Computed densities of states near the Fermi level for crystals of two elements

Using PySCF at the PBE level, we obtained the densities of states near the Fermi level of 15 crystals of two elements, as listed below. For the geometries, we relied on an earlier relaxation with PBE+D3(BJ). The column of mean atomic masses follows from the composition alone and required no calculation.

```
crystal,DOS within 0.2 eV of the Fermi level (states/eV per atom),mean atomic mass (u)
GaS (NiAs type),0.30,51
NbS2 (P6_3/mmc),0.86,52
MoS2 (R-3m),0.34,53
MoS2 (CdI2 type),0.41,53
TiSe2 (CdI2 type),0.31,69
VSe2 (CdI2 type),0.52,70
CuSe (P4/nmm),0.67,71
TaS2 (P6_3/mmc),0.74,82
PtAs2 (I4/mmm),0.45,115
PtSe2 (CdI2 type),0.23,118
InSb (P4/nmm),0.26,118
PtSn2 (I4/mmm),0.52,144
PtSb2 (I4/mmm),0.43,146
PtPb2 (I4/mmm),0.60,203
PtBi2 (I4/mmm),0.43,204
```

NbS2 shows the highest density of states near the Fermi level in the set, 0.86 states/eV per atom, and PtSe2 the lowest, 0.23 states/eV per atom. Within this set, the mean atomic mass shows no evident dependence on the density of states near the Fermi level.